We calculated substitution energy and maximum gap near the Fermi level for 11 point defects in crystals that contain arsenic. The method was PBE. The program was SIESTA. The results are listed below.

| crystal | crystal structure | defect | substitution energy (eV) | max. gap near the Fermi level (eV) |
|---|---|---|---|---|
| AlGa2SbAs2 | Cm | Bi-doped, cell of 36 atoms | 0.5 | 0.276 |
| MgSnAs2 | I-42d | In-doped, cell of 32 atoms | 0.5 | 0.472 |
| Mg2CdAsP | P3m1 | In-doped, cell of 30 atoms | 0.6 | 0.523 |
| LiBeAs | P4/nmm | Sn-doped, cell of 24 atoms | 1.9 | 0.531 |
| Al3Ga2InAs6 | Cm | C-doped, cell of 24 atoms | 2.9 | 0.543 |
| Al2Ga5As6P | R3m | Sn-doped, cell of 42 atoms | 1.7 | 0.567 |
| AlGa2As3 | I-4m2 | Si-doped, cell of 30 atoms | 1.5 | 0.613 |
| CaMgAsBr | Pmm2 | S-doped, cell of 32 atoms | -0.8 | 1.012 |
| Cu3AsS4 | Pmn2_1 | Si-doped, cell of 32 atoms | -2.1 | 1.231 |
| Al3As2P | Imm2 | Te-doped, cell of 30 atoms | 1.2 | 1.469 |
| Al2AsP | P3m1 | Te-doped, +1.2% biaxial strain in the (0001) plane, cell of 36 atoms | 1.6 | 1.743 |

The substitution energy ranges from -2.1 eV for Si-doped Cu3AsS4 to 2.9 eV for C-doped Al3Ga2InAs6. Knowing the maximum gap near the Fermi level of a crystal here says little about its substitution energy. The 6 crystals that contain aluminium have a mean substitution energy of 1.6 eV. The others have a mean of 0.0 eV.